Using the unnamed code at the PBEsol level, we obtain the maximum zone-centre phonon frequency without LO shift, minimum optical phonon frequency and net spin moment per atom for 10 crystals of three elements. The table below summarizes them.

\begin{tabular}{lrrrr}
\hline
crystal & structure & max. phonon at Γ, no LO shift (cm⁻¹) & min. optical phonon at Γ (cm⁻¹) & net moment per atom (μB) \\
\hline
ZnCr2O4 & spinel & 659.9 & 175 & 0.857 \\
MgCuO2 & R-3m & 490.7 & 142 & 0.250 \\
MoSnO4 & Cmmm & 712.7 & 123 & 0.323 \\
BaMn2Si2 & I4/mmm & 377.0 & 121 & 0.000 \\
MnGaPt2 & Heusler & 218.0 & 76 & 1.014 \\
CeNiAs & P6\_3/mmc & 272.8 & 34 & 0.253 \\
Na3CrBr6 & P-31c & 277.9 & 20 & 0.300 \\
MnZnF6 & Fm-3m & 652.9 & -71 & 0.375 \\
TiBiO3 & cubic perovskite & 537.2 & -78 & 0.000 \\
Cr3PO7 & R3m & 1074.7 & -115 & 0.818 \\
\hline
\end{tabular}

Knowing the maximum zone-centre phonon frequency without LO shift of a crystal in this table tells little about its net spin moment per atom. For ZnCr2O4 the maximum zone-centre phonon frequency without LO shift is 659.9 cm⁻¹, for MnZnF6 it is 652.9 cm⁻¹, almost the same. The net spin moment per atom, in contrast, differs clearly: 0.857 μB and 0.375 μB.

Whenever a phonon frequency in the table is negative, it represents an imaginary frequency, and the structure in question is not stable in this form.